# Crystals that contain cadmium: calculated volume per atom, density and band gap

Here I report calculated volume per atom, density and band gap for 10 crystals that contain cadmium. All values come from TPSS calculations carried out in VASP 6.6.1.

| crystal | structure | volume per atom (Å³) | density (g/cm³) | band gap (eV) |
|---|---|---|---|---|
| CdO | wurtzite | 16.81 | 6.34 | 0.000 |
| BaCdPt | P-6m2 | 28.77 | 8.56 | 0.000 |
| CdSe | rock salt | 23.36 | 6.80 | 0.000 |
| LiGaCdPt | F-43m | 15.85 | 10.06 | 0.000 |
| Cd2SnPb2S5 | R3m | 23.72 | 6.43 | 0.728 |
| CsCdCl3 | cubic perovskite | 29.97 | 3.90 | 1.977 |
| CdAu3 | Fm-3m | 18.11 | 16.12 | 0.000 |
| Cd2HgSeS2 | P3m1 | 27.64 | 5.69 | 0.157 |
| ZnAl4CdO8 | F-43m | 10.20 | 4.81 | 3.243 |
| CdHgTeSe | P3m1 | 33.38 | 6.46 | 0.000 |

Across the table, the density and the band gap broadly move in opposite directions. An exception: Cd2SnPb2S5 has a higher density than CdO (6.43 g/cm³ against 6.34 g/cm³), yet its band gap of 0.728 eV is larger than the 0.000 eV of CdO. At the upper end of the density values lies CdAu3 with 16.12 g/cm³. At the lower end lies CsCdCl3 with 3.90 g/cm³.

Some of these crystals exist only on paper, and calculations like mine do not show whether all of them can be made.